**Films with (001) faces: computed ionisation energy, electron affinity and minimum direct gap**

For 10 films with (001) faces, the ionisation energy, electron affinity and minimum direct gap were calculated with LDA using SIESTA, and the results are collected in the following table. Prior to the calculations reported here, each structure was relaxed with PBEsol.

| crystal | crystal structure | film | ionisation energy (eV) | electron affinity (eV) | minimum direct gap (eV) |
|---|---|---|---|---|---|
| KF(001) | rock salt | 21.2 Å | 6.17 | 0.4 | 5.79 |
| MgZnO2(001) | I4_1/amd | 8.5 Å | 4.87 | 3.3 | 2.89 |
| HfTiO4(001) | P2_1 | 5.0 Å | 4.87 | 2.2 | 2.77 |
| Al2O3(001) | C2/m | 10.9 Å | 6.98 | 4.2 | 2.77 |
| TiGeO4(001) | I4_1/a | 10.2 Å | 7.36 | 4.9 | 2.65 |
| TaInO4(001) | P2/c | 10.3 Å | 6.87 | 4.3 | 2.59 |
| MgTa2O6(001) | P4_2/mnm | 9.2 Å | 7.69 | 5.2 | 2.49 |
| HfPbO3(001) | Pnma | 11.6 Å | 5.55 | 3.5 | 2.39 |
| WPbS4(001) | I4_1/a | 3.9 Å | 5.94 | 5.0 | 0.98 |
| SnO2(001) | Pbcn | 10.5 Å | 7.48 | 7.0 | 0.47 |

Where the ionisation energy is higher, the electron affinity is mostly larger too. Al2O3(001) and WPbS4(001) run against this tendency: the ionisation energy of Al2O3(001) is higher (6.98 eV against 5.94 eV), yet its electron affinity is smaller (4.2 eV against 5.0 eV).